### Minimum direct gap and ionisation energy for a set of sheets that contain tellurium

For 11 sheets that contain tellurium, the minimum direct gap and ionisation energy were calculated with PBEsol using VASP. The results are given in the table.

```
crystal	minimum direct gap (eV)	ionisation energy (eV)
ZnTe	0.9	5.08
As2Te2Se	1.1	4.90
Ga8Te2Se5S	1.7	5.54
Y2TeSe2	1.5	5.83
Pb2TeSe	0.9	4.45
BePTe3	0.3	4.86
PbSb2Te4	1.0	5.07
Al4Te2SeS	1.2	5.62
CuTe2Br	1.2	5.11
P2Te2Se	0.7	4.47
ZrTeSe	0.6	5.07
```

The highest ionisation energy in the table is found for Y2TeSe2, with 5.83 eV. The lowest ionisation energy is that of Pb2TeSe, with 4.45 eV. For most pairs of crystals in the table, the one with the higher ionisation energy also has the larger minimum direct gap.

An exception is ZnTe: its ionisation energy is higher than that of As2Te2Se (5.08 eV against 4.90 eV), yet its minimum direct gap is smaller (0.9 eV against 1.1 eV). Although the ionisation energy of CuTe2Br (5.11 eV) is close to that of ZrTeSe (5.07 eV), their minimum direct gap differs markedly: 1.2 eV against 0.6 eV.